**Calculated maximum shift of a host atom, outward shift of the neighbours, defect formation energy and gap between filled and empty levels for point defects in crystals that contain selenium**

This entry collects the maximum shift of a host atom, outward shift of the neighbours, defect formation energy and gap between filled and empty levels of 7 point defects in crystals that contain selenium. All values come from PBE+D3(BJ) calculations run in GPAW.

```
crystal	crystal structure	defect	max. shift of a host atom (Å)	mean outward shift of neighbours (Å)	defect formation energy (eV)	gap between filled and empty levels (eV)
W2Mo2SeS7	Pm	W-on-Mo antisite (next to 5 S and 1 Se), cell of 24 atoms	0.01	0.00	0.2	0.77
Mo2TeSeS2	P3m1	S vacancy (site 2 of 2), cell of 23 atoms	0.08	-0.01	3.6	0.00
Bi6TeSe5	P3m1	Se-on-Bi antisite (site 1 of 6), cell of 36 atoms	0.06	-0.03	-0.4	0.00
WMo3Se5S3	P3m1	S-on-Se antisite (site 5 of 5), cell of 36 atoms	0.03	-0.03	-0.5	0.42
CrWSe2S2	P3m1	S vacancy (next to 3 W), cell of 23 atoms	0.06	-0.05	3.5	0.13
Ga5In3Te3Se5	P3m1	Se vacancy (site 1 of 5), cell of 47 atoms	0.92	-0.07	3.1	0.00
Mo4TeSe7	Pm	Mo vacancy (site 2 of 4), cell of 23 atoms	0.37	-0.08	4.7	0.00
```

As a rule, though with exceptions, a crystal whose outward shift of the neighbours is larger has a smaller maximum shift of a host atom. Among the crystals that break the pattern are the S vacancy in Mo2TeSeS2 and the Se-on-Bi antisite in Bi6TeSe5, where a larger outward shift of the neighbours for the S vacancy in Mo2TeSeS2 (-0.01 Å against -0.03 Å) goes with a larger maximum shift of a host atom (0.08 Å against 0.06 Å). A mean outward shift of the neighbours of -0.02 Å is found for the 4 crystals that contain sulfur, compared with -0.06 Å for all other entries. At 0.00 Å, the outward shift of the neighbours of the W-on-Mo antisite in W2Mo2SeS7 is the largest listed, whereas that of the Mo vacancy in Mo4TeSe7, at -0.08 Å, is the smallest.

These are neutral defects, and each energy refers to exchanging atoms with the pure elements.